# Calculated minimum direct gap, effective hole mass and lattice parameter b of crystals of space group Pm that contain tellurium

Calculations with PBE in GPAW 26.7.0 provided the minimum direct gap, effective hole mass and lattice parameter b of the 7 crystals of space group Pm that contain tellurium in the table. Mean atomic masses were computed from the formula of each crystal and are not results of the calculations.

```
crystal      mean atomic mass (u)  minimum direct gap (eV)  hole mass (mₑ)  b (Å)
KNaTe2H2                     53.2                      2.2            0.65   5.41
KLiTe2H2                     50.5                      2.3            0.80   5.22
KCuTe2H2                     60.0                      0.9            0.48   4.72
MgZn2CdTe4                   97.2                      1.0            0.25   4.48
In4Te2SeS                   103.2                      1.1            0.85   4.29
GaTlTeS                     108.4                      0.5            0.89   4.14
Zn8Te3Se2S3                  72.5                      0.8            0.24   4.10
```

The largest lattice parameter b in the table is found for KNaTe2H2, with 5.41 Å. The smallest lattice parameter b is that of Zn8Te3Se2S3, with 4.10 Å. In general, the lattice parameter b is larger where the minimum direct gap is larger. An exception is In4Te2SeS: its minimum direct gap is larger than that of KCuTe2H2 (1.1 eV against 0.9 eV), yet its lattice parameter b is smaller (4.29 Å against 4.72 Å).